Defect formation energy and gap between filled and empty levels of point defects in crystals that contain tin

Here are 16 point defects in crystals that contain tin. We calculated their defect formation energy and gap between filled and empty levels with PBE, using GPAW 26.7.0.

```
crystal,crystal structure,defect,defect formation energy (eV),gap between filled and empty levels (eV)
Si2Ge13Sn,P3m1,"H interstitial, cell of 65 atoms",1.217,0.00
Si4GeSnN8,Pm,"N vacancy (site 1 of 8), cell of 27 atoms",1.835,0.00
Ge5Sn3,P3m1,"Sn vacancy (next to 4 Sn), cell of 31 atoms",0.497,0.00
SnC,P6_3mc,"C vacancy (site 2 of 2), cell of 31 atoms",0.348,0.00
Si4GeSn,Imm2,"Si vacancy (next to 2 Si and 2 Sn), cell of 29 atoms",1.424,0.00
Ge2Sn,P-6m2,"Ge-on-Sn antisite (next to 3 Ge and 1 Sn), cell of 36 atoms",-0.119,0.00
Ge5SnN8,Pm,"Ge vacancy (site 1 of 5), cell of 27 atoms",8.505,0.00
Si2GeSn,P-4m2,"Si-on-Ge antisite, cell of 32 atoms",0.010,0.10
HfSnTe4,I-4,"Hf vacancy, −1.2% biaxial strain in the (001) plane, cell of 29 atoms",2.091,0.23
HfSn3C4,P-43m,"O interstitial, cell of 33 atoms",-0.944,1.29
SiGeSn2O8,Cmmm,"O vacancy (next to 1 Si), cell of 23 atoms",3.463,1.33
SiGeSnN4,P2_1/m,"Ge-on-Si antisite, cell of 28 atoms",2.249,1.53
Si3SnC4,P-43m,"C-on-Si antisite, cell of 32 atoms",4.168,1.65
Si2GeSnO8,Cmm2,"O vacancy (next to 1 Ge and 2 Si), cell of 23 atoms",4.196,1.96
MgZnSn2O6,R3,"Mg-on-Zn antisite, cell of 40 atoms",-2.839,2.01
CdSnF6,R-3,"Sn-on-Cd antisite, cell of 32 atoms",-0.134,2.35
```

Mean gap between filled and empty levels: 1.77 eV for the 3 crystals that contain oxygen, 0.55 eV for the others. In this set of crystals, the gap between filled and empty levels and the defect formation energy don't show a clear connection. A note on the defects. They are neutral. The energies refer to exchange of atoms with the pure elements.